**Crystals that contain magnesium: transverse speed of sound, shear modulus and volume per atom**

In this exercise we look at 7 crystals that contain magnesium. Their transverse speed of sound, shear modulus and volume per atom were calculated with MACE-MPA-0, using MACE, and are listed in the table.

<table>
<tr><th>crystal</th><th>transverse speed of sound (km/s)</th><th>shear modulus (GPa)</th><th>volume per atom (Å³)</th></tr>
<tr><td>MgZn2Se3 (P3m1)</td><td>2.26</td><td>22.1</td><td>24.9</td></tr>
<tr><td>Mg3PbS4 (Pm-3m)</td><td>2.84</td><td>33.2</td><td>20.7</td></tr>
<tr><td>Mg5ZnSe6 (C2/m)</td><td>2.95</td><td>38.7</td><td>20.6</td></tr>
<tr><td>MgMoPb2O6 (Fm-3m)</td><td>2.68</td><td>57.6</td><td>13.0</td></tr>
<tr><td>MgGeN2 (P3m1)</td><td>4.04</td><td>67.7</td><td>12.5</td></tr>
<tr><td>Mg2ZnCdO4 (C2)</td><td>3.45</td><td>66.4</td><td>10.8</td></tr>
<tr><td>Mg2TiGeO6 (R3)</td><td>4.40</td><td>82.3</td><td>10.4</td></tr>
</table>

A higher shear modulus mostly goes with a smaller volume per atom in this table. Compare MgGeN2 with Mg2ZnCdO4. The shear modulus of MgGeN2 is higher (67.7 GPa against 66.4 GPa), while its volume per atom is larger (12.5 Å³ against 10.8 Å³). Splitting the table, the 3 crystals that contain oxygen give a mean volume per atom of 11.4 Å³ and the remaining ones 19.7 Å³. At the top of the range of volume per atom is MgZn2Se3 with 24.9 Å³. At the bottom is Mg2TiGeO6 with 10.4 Å³. Keep in mind that some of these crystals exist only on paper. Whether each of them can be made is not something these calculations tell us.